We have now calculated the band gap on the k-point mesh and maximum atomic spin moment for 15 crystals that contain chromium, using r2SCAN in VASP, and the results are collected in the table. For the geometry, we relied on structures relaxed earlier with PBE+U. Zero stands for any gap under 0.1 eV. We did not calculate the mean atomic mass. It is simply worked out from the formula.

```
crystal     structure  gap on the k-point mesh (eV)  max. spin moment of an atom (μB)  mean atomic mass (u)
Ba2MnCr2O8       C2/m                          0.00                              2.94                  43.2
Cr2O3F           Amm2                          0.00                              2.70                  28.5
Ca3CrCdO6        R-3c                          0.00                              2.10                  34.6
Sr4Cr2InO9       Fmm2                          0.00                              2.40                  44.6
CrOsO5           C2/c                          0.00                              1.68                  46.0
V2CrTl3O6        C2/m                          0.00                              2.92                  71.9
Sr4Cr6SO16         C2                          0.47                              2.77                  35.2
Na2LiCrF7        Ima2                          0.59                              1.98                  21.6
K2Cr2B2O7          P1                          0.83                              2.95                  24.3
RbCrSn3O8          Cm                          1.19                              2.91                  47.8
BaSrCrO4       Pna2_1                          1.38                              1.83                  48.7
CrCoF5           Cmcm                          1.56                              2.88                  29.4
Ba3CrPtO6        C2/c                          1.61                              3.62                  68.6
Rb6Cr2O7       P2_1/c                          1.65                              1.80                  48.6
Rb2LiCrF6       Fm-3m                          3.28                              2.86                  34.4
```

The maximum atomic spin moment barely separates CrCoF5 from Rb2LiCrF6, at 2.88 μB and 2.86 μB, while the band gap on the k-point mesh does, at 1.56 eV and 3.28 eV. Knowing the maximum atomic spin moment of a crystal in this table tells us little about its band gap on the k-point mesh. The mean band gap on the k-point mesh is 2.04 eV among the 3 crystals that contain rubidium and 0.54 eV among those that don't.